### Overview of elastic constant C13 and bulk modulus in crystals of two elements

This table collects 20 crystals of two elements. Their elastic constant C13 and bulk modulus were calculated with GPAW at the r2SCAN level. No calculation was needed for the mean atomic mass, because it is set by the formula of each crystal.

| crystal | structure | mean atomic mass (u) | C13 (GPa) | bulk modulus (GPa) |
|---|---|---|---|---|
| Al2Cu | I4/mcm | 39.17 | 68.6 | 113.40 |
| HgSe | P3_221 | 139.78 | 12.3 | 18.04 |
| MoB2 | P6/mmm | 39.19 | 232.4 | 310.37 |
| SiGe | P-6m2 | 50.36 | 28.3 | 84.66 |
| TiH2 | I4/mmm | 16.63 | 128.6 | 149.71 |
| GeS2 | P3_121 | 45.58 | 13.2 | 31.33 |
| SnC | P6_3mc | 65.36 | 52.5 | 138.41 |
| MoB3 | R-3m | 32.09 | 157.1 | 275.11 |
| AlNi | R-3m | 42.84 | 92.4 | 161.76 |
| ZnTe | wurtzite | 96.49 | 25.1 | 49.89 |
| ZnSe | wurtzite | 72.18 | 36.4 | 65.46 |
| FeCo | WC type | 57.39 | 170.4 | 306.65 |
| PdTe | NiAs type | 117.01 | 78.1 | 104.98 |
| NbS | NiAs type | 62.48 | 139.2 | 187.45 |
| PdS | P4_2/mmc | 69.24 | 99.8 | 109.01 |
| WB2 | P6/mmm | 68.49 | 266.9 | 330.47 |
| Li2Zn | P6/mmm | 26.42 | 8.4 | 31.85 |
| GaP | wurtzite | 50.35 | 38.9 | 90.25 |
| HgS | wurtzite | 116.33 | 42.9 | 57.70 |
| Al2Ru | I4/mmm | 51.68 | 119.5 | 183.23 |

As a rule of thumb for this set, the higher the bulk modulus, the higher the elastic constant C13, with some exceptions. An example that goes the other way: the bulk modulus of SiGe (84.66 GPa) is higher than that of HgS (57.70 GPa), and still SiGe has a lower elastic constant C13, 28.3 GPa compared with 42.9 GPa.

SnC and PdTe also go against the tendency: SnC has the higher bulk modulus of the two (138.41 GPa against 104.98 GPa), yet its elastic constant C13 is lower (52.5 GPa against 78.1 GPa). Of the crystals in the table, 3 contain boron. Their mean elastic constant C13 is 218.8 GPa, while the rest average 67.9 GPa. The highest elastic constant C13 in this set belongs to WB2 (266.9 GPa). The lowest belongs to Li2Zn (8.4 GPa).